### Table of formation energy, lattice parameter a, lattice parameter b and density for crystals of space group Pmmm that contain selenium

Each row is one of 16 crystals of space group Pmmm that contain selenium. The columns hold formation energy, lattice parameter a, lattice parameter b and density. The values come from PET-MAD-S 1.6 calculations run in UPET.

```
crystal       formation energy (eV/atom)   a (Å)  b (Å)  density (g/cm³)
Sn4SeS3                            -0.42  4.1562  5.882              5.3
Mg3SnTe2Se2                        -0.93  4.1042  5.960              5.0
Pb4Se3S                            -0.69  4.3340  6.137              7.9
Pb4SeS3                            -0.70  4.2640  6.035              7.6
Cd4Se3S                            -0.68  3.9729  5.626              6.7
Ge4Se3S                            -0.14  3.9476  5.590              5.3
Ge4SeS3                            -0.16  3.8685  5.480              4.7
Hg3SnTe2Se2                        -0.16  4.2020  6.067              8.7
Ge3SnTe2Se2                        -0.11  4.1684  5.956              6.0
Ge3SnSe4                           -0.19  4.0536  5.746              5.7
Hg4SeS3                            -0.09  3.9380  5.645              9.3
Cd3SnTe2Se2                        -0.46  4.2021  6.035              6.8
CdHg2SnSe4                         -0.33  4.1063  5.790              8.1
NaSc2AgTeSe3                       -1.29  5.6538  5.728              5.3
Sn4Se3S                            -0.41  4.2269  5.984              5.8
SnPb3Te2Se2                        -0.50  4.4876  6.336              7.5
```

The lattice parameter a ranges from 3.8685 Å for Ge4SeS3 to 5.6538 Å for NaSc2AgTeSe3. Where the lattice parameter b is larger, the lattice parameter a is usually larger too. Hg3SnTe2Se2 and NaSc2AgTeSe3 run against this tendency. The lattice parameter b of Hg3SnTe2Se2 is larger, at 6.067 Å against 5.728 Å. Yet its lattice parameter a is smaller, at 4.2020 Å against 5.6538 Å. For the 6 crystals that contain tellurium, the lattice parameter a averages 4.4697 Å. For all others it averages 4.0868 Å.